## Films that contain oxygen: minimum direct gap, mean nearest-neighbour distance and ionisation energy

Below are r2SCAN results for 16 films that contain oxygen. The calculations were run in the unnamed code and give the minimum direct gap, mean nearest-neighbour distance and ionisation energy of each crystal.

| crystal | crystal structure | film | minimum direct gap (eV) | mean nearest-neighbour distance (Å) | ionisation energy (eV) |
|---|---|---|---|---|---|
| SrO2(100) | Cmcm | 5.2 Å | 2.997 | 1.820 | 4.2 |
| CaMoO4(101) | I4_1/a | 9.5 Å | 4.107 | 1.864 | 6.4 |
| SiO2(100) | rutile | 12.7 Å | 5.617 | 1.737 | 9.0 |
| Sr2ZrTiO6(100) | I4/m | 11.2 Å | 3.432 | 2.048 | 6.3 |
| GaCuO2(11-20) | R-3m | 5.9 Å | 1.007 | 1.852 | 4.8 |
| AlInCu2O4(11-20) | P-3m1 | 6.2 Å | 0.723 | 1.849 | 4.7 |
| YTaO4(110) | C2/c | 9.5 Å | 4.475 | 1.953 | 5.5 |
| Zr3HfO8(010) | Immm | 6.9 Å | 4.387 | 1.990 | 7.7 |
| CdO(001) | rock salt | 18.8 Å | 1.571 | 2.348 | 5.0 |
| MgTiO3(0001) | R-3 | 14.0 Å | 2.916 | 1.867 | 4.5 |
| Mg3ZnO4(11-20) | R-3m | 7.5 Å | 1.879 | 2.029 | 4.8 |
| Al2SiGeO7(010) | Cm | 3.9 Å | 1.852 | 1.745 | 6.0 |
| ZrTiO4(001) | P2/c | 5.1 Å | 3.479 | 1.894 | 6.4 |
| Cu2O(311) | Pn-3m | 6.4 Å | 0.749 | 1.874 | 4.8 |
| TiO2(001) | I4_1/amd | 9.6 Å | 2.178 | 1.931 | 6.5 |
| PbO2(100) | Pbcn | 10.1 Å | 0.504 | 2.114 | 8.1 |

Of all crystals listed, CdO(001) has the largest mean nearest-neighbour distance (2.348 Å). SiO2(100) has the smallest mean nearest-neighbour distance (1.737 Å). Knowing the ionisation energy of a crystal in this table does not help predict its mean nearest-neighbour distance.